The table collects PBEsol results from VASP 6.6.1 for the transverse speed of sound, volume per atom, band gap and electronic permittivity of 9 crystals that contain chlorine.

\begin{tabular}{lrrrr}
\hline
crystal & transverse speed of sound (km/s) & volume per atom (Å³) & band gap (eV) & electronic relative permittivity \\
\hline
Cs2AgAsCl6 (Fm-3m) & 1.795 & 27.242 & 1.037 & 5.314 \\
Ba2SrCl6 (P-62m) & 2.119 & 26.684 & 4.244 & 3.436 \\
BaCl2 (Pnma) & 1.754 & 28.215 & 4.883 & 3.393 \\
Cs4I3Cl (Im-3m) & 1.347 & 43.511 & 3.933 & 3.341 \\
K2PdCl4 (P4/mmm) & 1.746 & 28.557 & 1.500 & 2.822 \\
Rb2Ca2BrCl5 (Cmmm) & 2.097 & 31.114 & 4.629 & 2.754 \\
K4ICl3 (Pm-3m) & 1.892 & 34.337 & 4.520 & 2.510 \\
Rb4ICl3 (Pm-3m) & 1.535 & 39.205 & 4.318 & 2.496 \\
Cs3RbCl4 (Pm-3m) & 1.468 & 39.799 & 4.765 & 2.473 \\
\hline
\end{tabular}

Ba2SrCl6 has the highest transverse speed of sound in the table (2.119 km/s), and Cs4I3Cl has the lowest transverse speed of sound (1.347 km/s). The data show a broad trend in which the volume per atom is smaller where the transverse speed of sound is higher. Rb2Ca2BrCl5 departs from this trend: its transverse speed of sound is higher than that of Cs2AgAsCl6 (2.097 km/s against 1.795 km/s), yet its volume per atom is larger (31.114 Å³ against 27.242 Å³). Compared with measurement, band gaps from PBEsol are usually too small.